## Computed density and bulk modulus for a set of crystals that contain bismuth

The following table reports the density and bulk modulus of 8 crystals that contain bismuth. All values were computed at the PBEsol level with GPAW.

```
crystal             density (g/cm³)  bulk modulus (GPa)
Na6BiAs (P-6m2)               3.162                20.6
LaPbBi2 (P4/mmm)             10.619                56.5
NiBi (NiAs type)             11.824               107.4
Al2InBi3 (P3m1)               6.510                41.0
Na3Bi (Fm-3m)                 4.211                20.6
Al2BiAs (P3m1)                5.164                54.4
PbBi (P4/mmm)                11.400                51.3
Cs2CuBiF6 (P4/mmm)            5.452                30.7
```

Of all entries, NiBi shows the highest density, 11.824 g/cm³, and Na6BiAs the lowest, 3.162 g/cm³. Crystals with a higher density tend to have a higher bulk modulus as well. One departure from the trend involves Al2InBi3 and Al2BiAs: Al2InBi3 has the higher density of the two (6.510 g/cm³ versus 5.164 g/cm³) but the lower bulk modulus (41.0 GPa versus 54.4 GPa).